Comparing volume per atom and band gap across crystals of space group I4/mmm that contain bromine

In this example we look at 12 crystals of space group I4/mmm that contain bromine. For each of them the table gives the volume per atom and band gap, all calculated with PBEsol using the unnamed plane-wave code.

| crystal | volume per atom (Å³) | band gap (eV) |
|---|---|---|
| Cs2GePbI4Br2 | 41.463 | 0.72 |
| Cu5BrCl4 | 16.249 | 0.29 |
| K4IBr2Cl | 31.540 | 3.82 |
| Cs2GePbI2Br4 | 38.952 | 0.72 |
| Au5BrCl4 | 22.179 | 0.00 |
| K4I2BrCl | 33.496 | 3.55 |
| Cd3Br4F2 | 29.542 | 1.74 |
| Na4Li2CdBr8 | 25.747 | 3.32 |
| Li5BrCl4 | 17.011 | 5.69 |
| YBiSbBrO4 | 16.364 | 0.86 |
| K2Na3Br5 | 29.994 | 3.99 |
| Ag5BrCl4 | 20.779 | 0.42 |

If we sort the table by volume per atom, Cs2GePbI4Br2 comes out on top with 41.463 Å³, and Cu5BrCl4 sits at the bottom with 16.249 Å³. Knowing the band gap of a crystal in this table does not tell us much about its volume per atom, since the two show no clear relation here.